Listed here are 8 crystals of space group P4/mmm together with their formation energy and volume per atom, which were obtained from SCAN calculations in GPAW.

```
crystal,formation energy (eV/atom),volume per atom (Å³)
GaP,0.4513,16.039
GaAs,0.2691,19.380
GaSb,0.2077,23.189
LaSnPb2,-0.6319,28.968
CsScBr2Cl,-2.0583,30.322
Cs2HBr,-1.1640,34.533
Cs2BrCl,-2.1966,37.447
Cs2IBr,-2.0038,44.093
```

Crystals with a higher formation energy tend to have a smaller volume per atom. One deviation concerns Cs2HBr and CsScBr2Cl, where the formation energy is higher for Cs2HBr (−1.1640 eV/atom, compared with −2.0583 eV/atom for CsScBr2Cl) but the volume per atom of Cs2HBr (34.533 Å³) is larger than that of CsScBr2Cl (30.322 Å³). Across the table, the volume per atom ranges from 16.039 Å³ for GaP to 44.093 Å³ for Cs2IBr.